**Table of Fermi velocities for crystals that contain lead**

For 10 crystals that contain lead, the Fermi velocities were calculated with LDA, using Quantum ESPRESSO. The results are given in the table below. The mean atomic mass is given by the formula of each crystal and does not come from the calculations.

| crystal | structure | mean Fermi velocity (×10⁵ m/s) | mean atomic mass (u) |
|---|---|---|---|
| CdCu2Pb | Heusler | 11.224 | 111.68 |
| BePbTeS | R3m | 11.133 | 93.97 |
| Li2CdPb | Heusler | 10.793 | 83.37 |
| GePb | R-3m | 10.447 | 139.91 |
| SnPbBi2 | R3m | 9.942 | 185.97 |
| Al2Pb | antifluorite | 9.026 | 87.05 |
| PbC | R-3m | 7.693 | 109.61 |
| PbC | WC type | 7.636 | 109.61 |
| SnPbBi2 | P-6m2 | 7.168 | 185.97 |
| PbC | NiAs type | 7.074 | 109.61 |

The Fermi velocity ranges from 7.074 ×10⁵ m/s for PbC (NiAs type) to 11.224 ×10⁵ m/s for CdCu2Pb. There is no clear tendency linking the mean atomic mass to the Fermi velocity here.